Computed net spin moment per atom and degree of spin polarisation near the Fermi level for a set of crystals that contain tantalum

This table collects the net spin moment per atom and degree of spin polarisation near the Fermi level of 11 crystals that contain tantalum. The values come from r2SCAN calculations carried out in the unnamed plane-wave code. Prior to the calculations, each structure was relaxed using PBEsol.

| crystal | structure | net moment per atom (μB) | degree of spin polarisation (%) |
|---|---|---|---|
| TaVO4 | Cmmm | 0.3 | 97.0 |
| TaRuO4 | Cmmm | 0.2 | 79.6 |
| TiTaO4 | P-4m2 | 0.2 | 79.0 |
| TiTaO4 | Cmmm | 0.1 | 72.9 |
| TaVSe5 | I4mm | 0.1 | 57.6 |
| TaCo2Cu | P3m1 | 0.8 | 36.4 |
| TaCoIr | Imma | 0.5 | 22.7 |
| TaCrN2 | R-3m | 0.5 | 17.6 |
| TaFeGe | P-62m | 0.6 | 17.6 |
| TaCo2 | cubic Laves | 1.0 | 17.5 |
| TaCrN2 | Cm | 0.7 | 12.6 |

The degree of spin polarisation near the Fermi level ranges from 12.6 % for TaCrN2 (Cm) to 97.0 % for TaVO4. A higher degree of spin polarisation near the Fermi level generally goes with a smaller net spin moment per atom. TaVO4 and TaVSe5 depart from this. TaVO4 has the higher degree of spin polarisation near the Fermi level (97.0 % against 57.6 %), yet its net spin moment per atom is larger (0.3 μB against 0.1 μB).